Calculations with PBE in VASP give the volume per atom and density of the 12 crystals that contain yttrium shown in the table. The mean atomic mass follows from the formula alone and is not computed.

| crystal | structure | volume per atom (Å³) | density (g/cm³) | mean atomic mass (u) |
|---|---|---|---|---|
| YBe | CsCl type | 19.94 | 4.077 | 49.0 |
| Y2RhC3 | P6/mmm | 16.43 | 5.335 | 52.8 |
| Y2Ir | P6/mmm | 21.25 | 9.638 | 123.3 |
| LuY2N3 | P-3m1 | 14.35 | 7.614 | 65.8 |
| BaY3Si | R-3m | 35.43 | 4.051 | 86.4 |
| Y2TlRe | R-3m | 25.13 | 9.391 | 142.1 |
| YB | P6_3/mmc | 22.48 | 3.683 | 49.9 |
| Tb3YPb | P6mm | 42.83 | 5.994 | 154.6 |
| BaY | P4/mmm | 43.21 | 4.347 | 113.1 |
| YAl2N3 | Cmc2_1 | 12.64 | 4.048 | 30.8 |
| Y2Te | antifluorite | 30.79 | 5.490 | 101.8 |
| Y2ScAs3 | P-6m2 | 22.98 | 5.390 | 74.6 |

The mean atomic mass and the volume per atom tend to rise together: where the mean atomic mass is higher, the volume per atom is usually larger too. Compare Y2Ir and BaY3Si: the mean atomic mass is 123.3 u for Y2Ir and 86.4 u for BaY3Si, so Y2Ir has the higher mean atomic mass. Its volume per atom, however, is smaller: 21.25 Å³ against 35.43 Å³. Reading down the volume per atom column, the largest value is that of BaY, 43.21 Å³, and the smallest value is that of YAl2N3, 12.64 Å³.